The table below contains 7 indium-doped crystals. For each of them it gives the change in volume per atom, substitution energy and distance to the site's neighbours, which were calculated with PET-OMat-S using UPET 0.3.1.

\begin{tabular}{lrrrrr}
\hline
crystal & crystal structure & defect & change in volume (\%) & substitution energy (eV) & mean distance to neighbours (Å) \\
\hline
MgSe & zinc blende & In-doped, cell of 54 atoms & 0.4 & 1.9 & 2.65 \\
SiSn3O8 & Cmmm & In-doped, cell of 24 atoms & 1.4 & 1.8 & 2.15 \\
Al5W & P6\_322 & In-doped, cell of 36 atoms & 1.4 & 1.4 & 2.86 \\
ZnCd2SeS2 & P3m1 & In-doped, cell of 24 atoms & 2.9 & 0.7 & 2.65 \\
Si4Ge3C & P-43m & In-doped, cell of 32 atoms & 2.0 & 0.6 & 2.31 \\
Mg2HfSiAs4 & I-4 & In-doped, cell of 32 atoms & 2.1 & 0.2 & 2.65 \\
CaPtB2O6 & R-3 & In-doped, cell of 40 atoms & 1.9 & -2.3 & 2.17 \\
\hline
\end{tabular}

In most cases, a crystal whose change in volume per atom is larger has a substitution energy that is lower, although there are exceptions. In-doped ZnCd2SeS2 and In-doped CaPtB2O6 go against this tendency. The change in volume per atom of In-doped ZnCd2SeS2 (2.9 %) is larger than that of In-doped CaPtB2O6 (1.9 %), yet its substitution energy (0.7 eV) is higher than the substitution energy of In-doped CaPtB2O6 (−2.3 eV). In-doped MgSe has the highest substitution energy in this set, 1.9 eV, while In-doped CaPtB2O6 has the lowest, −2.3 eV.

Defect energies are given for neutral defects, with atoms exchanged with the pure elements.